C-axis lattice thermal conductivities at 300 K across crystals that contain silicon

The c-axis lattice thermal conductivities at 300 K in this table come from PET-OMAD-S calculations in UPET and cover 9 crystals that contain silicon. I took the mean atomic mass straight from the formula, not from the calculations.

| crystal | structure | mean atomic mass (u) | c-axis lattice thermal conductivity at 300 K (W/(m K)) |
|---|---|---|---|
| SiO2 | P3_221 | 20.0 | 7.9 |
| Mg3ZnSi2O8 | R-3m | 23.0 | 15.0 |
| LiSiBO4 | I-4 | 15.7 | 19.5 |
| Si9Sn | I-4 | 37.1 | 21.7 |
| Si7Ge5 | P3m1 | 46.6 | 26.5 |
| SiGe2 | I4_1/amd | 57.8 | 35.3 |
| Si9Ge | I-4 | 32.5 | 36.8 |
| SiO2 | rutile | 20.0 | 111.3 |
| SiC | R3m | 20.0 | 309.8 |

Between mean atomic mass and c-axis lattice thermal conductivity at 300 K there is no clear pattern in this table. The highest c-axis lattice thermal conductivity at 300 K in the table belongs to SiC (309.8 W/(m K)), the lowest to SiO2 (P3_221) (7.9 W/(m K)).